Distance to the site's neighbours and change in volume per atom of point defects in crystals that contain oxygen

Calculated values of distance to the site's neighbours and change in volume per atom for 14 point defects in crystals that contain oxygen follow. Method: MACE-MPA-0. Program: MACE 0.3.16.

```
crystal    crystal structure                                                               defect  mean distance to neighbours (Å)  change in volume (%)
CsO2                  I4/mmm                                           Rb-doped, cell of 24 atoms                            3.085                 -1.70
Sr2In2O5                Ima2                                                                10% P                            2.605                 10.13
Sr4Sb2O               I4/mmm                                                                5% Bi                            2.455                 -0.56
LuTaO4                  C2/c                                           Ca-doped, cell of 24 atoms                            2.429                  2.34
Mg5ZnO6                 Amm2                                           Au-doped, cell of 48 atoms                            2.303                  1.77
Cu2SeO                 P-4m2                                                              12.5% F                            2.198                  0.92
ZnCdW2O8                  P2                                                              6.25% N                            2.152                  0.00
MnCO3                   R-3c                                           Ni-doped, cell of 40 atoms                            2.144                 -1.89
ZrO2                    Ccce  Hf-doped, +1.5% biaxial strain in the (110) plane, cell of 24 atoms                            2.054                 -0.24
CdCuO2                  P3m1                                                               25% Fe                            2.040                  2.57
ZrTi3O8                 P2/m                                            N-doped, cell of 24 atoms                            2.016                  1.12
BaSrTi2O6               I4mm                                           Sb-doped, cell of 30 atoms                            2.011                  0.71
SrTiO3      cubic perovskite                                           Ga-doped, cell of 35 atoms                            1.994                  0.11
RuWO5                   Amm2                      10% N, +0.75% biaxial strain in the (100) plane                            1.880                 -0.20
```

The change in volume per atom is largest for Sr2In2O5 with 10% P and smallest for Ni-doped MnCO3, at 10.13 % and -1.89 %. The change in volume per atom and the distance to the site's neighbours show no clear relation in this table.